### Calculated change in volume per atom, distance to the site's neighbours and substitution energy for tellurium-doped crystals

For 7 tellurium-doped crystals, the change in volume per atom, distance to the site's neighbours and substitution energy were calculated with PET-MAD-S 1.6 using UPET, and the table gives the results.

```
crystal      crystal structure                      defect  change in volume (%)  mean distance to neighbours (Å)  substitution energy (eV)
InBr                      Cmcm  Te-doped, cell of 24 atoms                 -1.44                           3.1405                      1.29
La6Bi3SbAs2               C2/m  Te-doped, cell of 36 atoms                 -0.20                           3.3363                     -1.76
In2SbAs                    R3m  Te-doped, cell of 28 atoms                  0.61                           2.9006                     -0.57
Ga6Sb3As2P                  Cm  Te-doped, cell of 24 atoms                  0.86                           2.7275                     -0.09
Al2AsP                      Cm  Te-doped, cell of 48 atoms                  1.08                           2.6699                      0.29
GaSb               zinc blende  Te-doped, cell of 32 atoms                  3.45                           2.9886                      2.48
Ga3AsPN                   P3m1  Te-doped, cell of 24 atoms                  4.45                           2.6040                      0.99
```

Crystals with a larger change in volume per atom mostly have a smaller distance to the site's neighbours. The tendency fails for Te-doped GaSb and Te-doped Ga6Sb3As2P. Although Te-doped GaSb has the larger change in volume per atom, 3.45 % against 0.86 %, its distance to the site's neighbours of 2.9886 Å is larger than the 2.7275 Å of Te-doped Ga6Sb3As2P. The distance to the site's neighbours ranges from 2.6040 Å for Te-doped Ga3AsPN to 3.3363 Å for Te-doped La6Bi3SbAs2. Averaged over the 3 crystals that contain phosphorus, the distance to the site's neighbours is 2.6671 Å, against 3.0915 Å for the rest. The defects carry no charge, and the energies assume exchange of atoms with the pure elements.